Calculated band gap, density and mean nearest-neighbour distance of crystals that contain oxygen

We calculated the band gap, density and mean nearest-neighbour distance of 16 crystals that contain oxygen with AM05. The runs were done in VASP. The table shows the results.

```
crystal,band gap (eV),density (g/cm³),mean nearest-neighbour distance (Å)
LaO (rock salt),0.00,7.778,2.548
Ba2SnPbO6 (P4/mmm),0.00,7.744,2.252
CaZr2PbO6 (I-42m),3.32,6.473,2.178
Ba2ZrTiO6 (P4/mmm),2.26,6.218,2.177
HfO2 (fluorite),3.80,11.056,2.173
Ba2TiNbO6 (P4/mmm),0.00,6.418,2.171
ZrHfO4 (P-4m2),4.24,8.428,2.063
BaTiO3 (R3m),2.39,5.957,2.053
LuYAl2O6 (P4/mmm),2.90,6.965,1.984
MgZn3O4 (P3m1),1.22,4.951,1.977
ZrHfTi2O8 (Cmm2),2.32,5.962,1.970
ScAlCu2O4 (P-3m1),1.92,4.826,1.879
TiO2 (P6_222),3.37,2.235,1.809
SiO2 (rutile),5.41,4.228,1.766
InBO3 (R-3c),2.89,5.455,1.541
BNO2 (Pmm2),0.30,2.467,1.432
```

The density is highest for HfO2 (11.056 g/cm³) and lowest for TiO2 (2.235 g/cm³). Crystals with a larger mean nearest-neighbour distance mostly have a higher density. The tendency does not hold for CaZr2PbO6 and ZrHfO4. The mean nearest-neighbour distance of CaZr2PbO6 is larger (2.178 Å, against 2.063 Å for ZrHfO4). Its density is lower (6.473 g/cm³, against 8.428 g/cm³). A further exception is Ba2SnPbO6 compared with HfO2. The mean nearest-neighbour distance of Ba2SnPbO6 is larger, 2.252 Å compared with 2.173 Å. Yet its density, 7.744 g/cm³, is lower than the 11.056 g/cm³ of HfO2. The mean nearest-neighbour distance of HfO2 is 2.173 Å, that of Ba2TiNbO6 is 2.171 Å. These are almost equal. The density, however, is 11.056 g/cm³ for HfO2 and 6.418 g/cm³ for Ba2TiNbO6.